# Crystals of space group P4/mmm that contain phosphorus: Young's modulus and longitudinal speed of sound

The Young's modulus and longitudinal speed of sound below were calculated for 12 crystals of space group P4/mmm that contain phosphorus with PBEsol, using VASP.

```
crystal    Young's modulus (GPa)  longitudinal speed of sound (km/s)
CsCd4P3                       46                                 3.2
CsMg4As2P                     50                                 4.2
Li2InPTe                      52                                 3.9
CsZn4AsP2                     64                                 3.8
La2PTe                        97                                 4.5
La2PS                        121                                 5.2
BaSbPO2                      135                                 5.3
Li5MoP2N                     141                                 7.3
Y2AsP                        144                                 5.7
GaPt5P                       209                                 4.5
TaNbP2                       228                                 5.9
Zr2PN                        264                                 7.2
```

Crystals with a higher longitudinal speed of sound mostly have a higher Young's modulus as well. Compare BaSbPO2 with GaPt5P. With 5.3 km/s, BaSbPO2 has the higher longitudinal speed of sound (against 4.5 km/s), yet its Young's modulus of 135 GPa is lower than the 209 GPa of GaPt5P. For Li5MoP2N and Zr2PN, longitudinal speed of sound is nearly equal (7.3 km/s against 7.2 km/s), while Young's modulus differs clearly (141 GPa against 264 GPa). Such calculations say nothing about whether every one of these crystals can be made, and some have been described only on paper.